# Crystals that contain nitrogen: mean nearest-neighbour distance, formation energy and density

MACE-MPA-0 calculations in MACE gave the mean nearest-neighbour distance, formation energy and density listed here for 19 crystals that contain nitrogen. The mean atomic mass is not a calculated result but follows from the formula.

| crystal | structure | mean nearest-neighbour distance (Å) | mean atomic mass (u) | formation energy (eV/atom) | density (g/cm³) |
|---|---|---|---|---|---|
| Ir2N | antifluorite | 2.2690 | 133 | 1.343 | 18.39 |
| Ta8C3N5 | Pmmm | 2.1805 | 97 | -0.837 | 14.56 |
| ZrHf4N5 | Immm | 2.2504 | 88 | -1.805 | 12.35 |
| ScTaN2 | P6_3/mmc | 2.2125 | 63 | -1.706 | 9.73 |
| Sc2Hf3C4N | R3m | 2.2905 | 69 | -1.035 | 9.09 |
| Zr4Hf2C3N3 | C2/m | 2.2957 | 67 | -1.277 | 8.83 |
| Cr3SnN | Pm-3m | 2.1036 | 58 | -0.139 | 8.17 |
| Zr4HfVN6 | Pm | 2.2208 | 57 | -1.608 | 8.06 |
| SrTaNO2 | Ama2 | 2.1367 | 63 | -2.533 | 7.79 |
| Mn4Co4CN | P4/mmm | 2.0170 | 48 | 0.006 | 7.61 |
| TiNb2N3 | P-6m2 | 2.1953 | 46 | -1.209 | 7.22 |
| Hf3Si3N8 | Pm | 1.8233 | 52 | -1.225 | 6.60 |
| Cs3Zr3CuAu2N6 | C222 | 2.3497 | 81 | -0.338 | 6.18 |
| TiCrCN | Pmmm | 2.0273 | 31 | -0.696 | 5.85 |
| YSc2Ga3N6 | Cm | 2.0457 | 39 | -0.896 | 5.52 |
| Ti4CN | Cmmm | 2.0905 | 36 | -1.023 | 4.75 |
| GaAlN2 | P-4m2 | 1.9212 | 31 | -0.989 | 4.64 |
| AlGaAsN | R3m | 2.0736 | 46 | -0.338 | 4.59 |
| YSc2AlN4 | Pmm2 | 2.1800 | 33 | -1.544 | 4.59 |

On the whole, the density is higher where the mean atomic mass is higher. Compare Cs3Zr3CuAu2N6 and Cr3SnN: the mean atomic mass of Cs3Zr3CuAu2N6 is higher (81 u against 58 u), but its density is lower (6.18 g/cm³ against 8.17 g/cm³). More room per atom (21.74 Å³ for Cs3Zr3CuAu2N6, 11.73 Å³ for Cr3SnN) explains why Cs3Zr3CuAu2N6 is less dense than Cr3SnN even though its atoms are heavier on average. The density averages 4.61 g/cm³ among the 3 crystals that contain aluminium and 8.79 g/cm³ among the rest.